Using VASP at the PBE+D3(BJ) level, we obtain the distance to the site's neighbours, maximum gap near the Fermi level and change in volume per atom for 13 point defects in crystals that contain aluminium. The table below summarizes them.

| crystal | crystal structure | defect | mean distance to neighbours (Å) | max. gap near the Fermi level (eV) | change in volume (%) |
|---|---|---|---|---|---|
| AlClO | Pmmn | P-doped, cell of 24 atoms | 2.3971 | 3.04 | 5.4 |
| Al3InO6 | R3 | Sn-doped, cell of 40 atoms | 2.0875 | 3.07 | 4.1 |
| AlHO2 | Cmc2_1 | 12.5% Si, +0.8% biaxial strain in the (010) plane | 1.8388 | 4.99 | 3.1 |
| GaAlAs2 | P-4m2 | Cd-doped, cell of 32 atoms | 2.5866 | 0.87 | 1.2 |
| MgAl2Se2S2 | R-3m | 25% I, −2.4% biaxial strain in the (0001) plane | 2.8217 | 1.17 | 1.1 |
| MgAl2SiO6 | P-3m1 | In-doped, cell of 40 atoms | 2.1306 | 2.84 | 0.7 |
| AlBN2 | Cm | Mg-doped, cell of 36 atoms | 2.0122 | 2.84 | 0.7 |
| Al3Tl3TeSe5 | Cm | Ge-doped, cell of 36 atoms | 2.7104 | 0.39 | 0.3 |
| Al2SeS | P-6m2 | Hg-doped, cell of 32 atoms | 2.5902 | 1.07 | −0.2 |
| Al4Te2SeS | P3m1 | Ge-doped, cell of 32 atoms | 2.5416 | 0.24 | −0.2 |
| Al8Se7S | P3m1 | As-doped, cell of 64 atoms | 2.3956 | 0.71 | −0.3 |
| AlBPN | P-6m2 | 8.33% Ti, +1.5% biaxial strain in the (0001) plane | 1.8998 | 0.62 | −2.2 |
| ZnAl2SiO6 | P-3m1 | Ga-doped, cell of 40 atoms | 2.0373 | 2.42 | −2.9 |

A larger maximum gap near the Fermi level tends to go with a larger change in volume per atom in this table. Compare Ga-doped ZnAl2SiO6 with Ge-doped Al3Tl3TeSe5. The maximum gap near the Fermi level of Ga-doped ZnAl2SiO6 is larger (2.42 eV against 0.39 eV), while its change in volume per atom is smaller (−2.9 % against 0.3 %).

In-doped MgAl2SiO6 and Cd-doped GaAlAs2 form a further exception. In-doped MgAl2SiO6 has the larger maximum gap near the Fermi level (2.84 eV against 0.87 eV), but its change in volume per atom of 0.7 % is smaller than the 1.2 % of Cd-doped GaAlAs2. For the change in volume per atom, P-doped AlClO marks the upper end of the table at 5.4 %, and Ga-doped ZnAl2SiO6 marks the lower end at −2.9 %.